**The ionisation energy and band gap of sheets that contain nickel**

Listed below are the ionisation energy and band gap of 7 sheets that contain nickel, each of them calculated at the r2SCAN+rVV10 level with the unnamed code.

```
crystal          form  ionisation energy (eV)  band gap (eV)
NiO2         2 layers                   8.533          1.480
MnNiCl4  single layer                   6.695          1.599
NiBr2        2 layers                   6.595          1.739
NiCl2    single layer                   7.260          2.339
NiHgCl4  single layer                   7.505          2.434
MgNiCl4  single layer                   7.612          2.557
CdNiCl4  single layer                   7.665          2.583
```

Within this set, CdNiCl4 has the largest band gap, at 2.583 eV, whereas NiO2 has the smallest band gap, at 1.480 eV. In this table, the ionisation energy and the band gap do not appear to be related in any clear way.